The table below lists the density and volume per atom of 7 elemental crystals, all calculated with LDA in VASP.

| crystal | density (g/cm³) | volume per atom (Å³) |
|---|---|---|
| Os (Pm-3n) | 22.21 | 14.2 |
| Re (P6_3/mmc) | 21.50 | 14.4 |
| Si (Fmmm) | 3.16 | 14.8 |
| Au (Cmcm) | 19.61 | 16.7 |
| Sb (P6_3/mmc) | 7.86 | 25.7 |
| Tl (P6_3/mmc) | 12.47 | 27.2 |
| Na (P6/mmm) | 1.14 | 33.5 |

The two ends of the range in volume per atom are marked by Na, with 33.5 Å³, and by Os, with 14.2 Å³. Sorting the crystals by volume per atom reveals a general tendency for the density to be lower where the volume per atom is larger. A counterexample is provided by Tl, whose volume per atom of 27.2 Å³ is larger than the 14.8 Å³ of Si, while its density of 12.47 g/cm³ is higher than that of Si, which is 3.16 g/cm³. Tl is denser than Si even though its volume per atom is larger. The reason is that its atoms are heavier on average, 204 u against 28 u. Since density is the mean atomic mass divided by the volume per atom, the heavier atoms more than make up for the extra room.